The table gives calculated lattice parameter a, maximum zone-centre phonon frequency without LO shift and formation energy for 11 crystals of space group Pmmm. The calculations were done in CP2K at the LDA level.

```
crystal     a (Å)  max. phonon at Γ, no LO shift (cm⁻¹)  formation energy (eV/atom)
CsKCa2P2   3.9546                                 268.2                       -0.61
AlGaCu     2.8682                                 339.4                       -0.03
Ti3MoSi4   3.4530                                 413.7                       -0.48
CsKCa2Sb2  4.2575                                 192.2                       -0.61
Sn4TeSe2S  4.1854                                 168.7                       -0.36
CsKCa2As2  4.0306                                 214.6                       -0.68
Sn3Sb      4.2058                                 127.6                        0.06
ZrAlB4     3.0720                                 959.1                       -0.51
Mg3ZnF8    3.0859                                 531.9                       -3.36
Ti2SiGe    3.5770                                 377.4                       -0.55
GaCdCu     2.7694                                 246.7                        0.02
```

ZrAlB4 comes out with the highest maximum zone-centre phonon frequency without LO shift in the table, 959.1 cm⁻¹, while Sn3Sb has the lowest, 127.6 cm⁻¹. When we compare the lattice parameter a with the maximum zone-centre phonon frequency without LO shift, we see that a larger lattice parameter a usually comes with a lower maximum zone-centre phonon frequency without LO shift. This does not hold for Ti3MoSi4 and GaCdCu, though: the lattice parameter a of Ti3MoSi4 is larger (3.4530 Å compared with 2.7694 Å), yet its maximum zone-centre phonon frequency without LO shift is higher than that of GaCdCu (413.7 cm⁻¹ compared with 246.7 cm⁻¹). ZrAlB4 and Mg3ZnF8 have nearly the same lattice parameter a (3.0720 Å and 3.0859 Å), but their maximum zone-centre phonon frequencies without LO shift are clearly different (959.1 cm⁻¹ and 531.9 cm⁻¹). The maximum zone-centre phonon frequency without LO shift falls steadily along CsKCa2P2 268.2 cm⁻¹, CsKCa2As2 214.6 cm⁻¹, CsKCa2Sb2 192.2 cm⁻¹, where one element moves down its group of the periodic table.